# Computed values of minimum direct gap and volume per atom for crystals of space group P-4m2

The following values of minimum direct gap and volume per atom were computed for 10 crystals of space group P-4m2. All calculations were performed with r2SCAN in VASP.

| crystal | minimum direct gap (eV) | volume per atom (Å³) |
|---|---|---|
| Si7Sn | 0.53 | 21.701 |
| AlIn5N6 | 0.31 | 14.646 |
| ZnCdSe2 | 1.29 | 25.660 |
| MgZnSe2 | 2.44 | 24.421 |
| SnC3 | 0.75 | 10.323 |
| In3AgP2Se2 | 0.42 | 26.864 |
| Si5Ge6Sn | 0.49 | 22.499 |
| ZnBeS2 | 3.65 | 16.891 |
| ZrGe3O8 | 2.11 | 10.301 |
| CdSiP2 | 0.83 | 21.231 |

Of the crystals listed, ZnBeS2 has the largest minimum direct gap (3.65 eV), while AlIn5N6 has the smallest minimum direct gap (0.31 eV). No clear relation between the minimum direct gap and the volume per atom can be seen in this table. For the 3 crystals that contain zinc, the minimum direct gap averages 2.46 eV. The remaining crystals average 0.78 eV.